For each of 9 point defects in crystals that contain carbon, the table gives the change in volume per atom and density of states near the Fermi level as calculated with PBE in VASP 6.6.1.

```
crystal    crystal structure                                                                defect  change in volume (%)  DOS within 0.4 eV of the Fermi level (states/eV per atom)
Ti4AlGeC2              P-6m2  Cd-doped, −1.2% biaxial strain in the (0001) plane, cell of 32 atoms                 0.788                                                       0.43
TaC                rock salt                                             V-doped, cell of 32 atoms                -0.974                                                       0.34
Ti4WC5                  R-3m                                                               6.67% N                 0.133                                                       0.20
Hf6TaC7                 C2/m                                                               14.3% B                 1.476                                                       0.18
TaVC2                   R-3m                                                                25% Hf                 1.212                                                       0.43
Si3C                   P-4m2                                                              3.33% Sb                 1.629                                                       0.12
Ta4VC5                  R-3m                                                                 20% P                 8.981                                                       0.54
Hf5Al2C3                R-3m                                                               11.1% B                 0.892                                                       0.31
TaWCN                   Pmm2                                                                25% Nb                -0.041                                                       0.11
```

I see no clear connection between the density of states near the Fermi level and the change in volume per atom of these crystals.